For 12 films that contain molybdenum, the density of states near the Fermi level and work function were calculated with r2SCAN in GPAW 26.7.0 and are given in the table.

```
crystal          crystal structure    film  DOS within 0.2 eV of the Fermi level (states/eV per atom)  work function (eV)
Nb2Mo3(100)                   C2/m  19.4 Å                                                       0.62                 3.6
Mo6C5(110)                    C2/m   4.4 Å                                                       0.73                 3.9
TaMoC2(11-20)                P-6m2   7.4 Å                                                       0.56                 4.2
WMoC(100)                   Pca2_1  12.1 Å                                                       0.55                 4.2
TiMoSi2(100)                Pmn2_1   3.9 Å                                                       0.73                 4.4
NbMo(110)                CsCl type  13.6 Å                                                       0.79                 4.5
Ti3Al2Mo(11-20)              P-3m1   8.9 Å                                                       0.91                 4.6
MoAs2(100)                    C2/m   7.9 Å                                                       0.62                 4.6
TiMo(010)                     Cmmm   6.9 Å                                                       1.18                 4.7
WMo(001)                      Imma  13.3 Å                                                       0.61                 4.7
W5Mo(010)                     Cmmm   8.9 Å                                                       0.62                 4.8
MoB2(10-11)                 P6/mmm   8.2 Å                                                       0.46                 4.9
```

In this set, the density of states near the Fermi level does not follow the work function in any clear way. The values of work function span from 4.9 eV for MoB2(10-11) down to 3.6 eV for Nb2Mo3(100).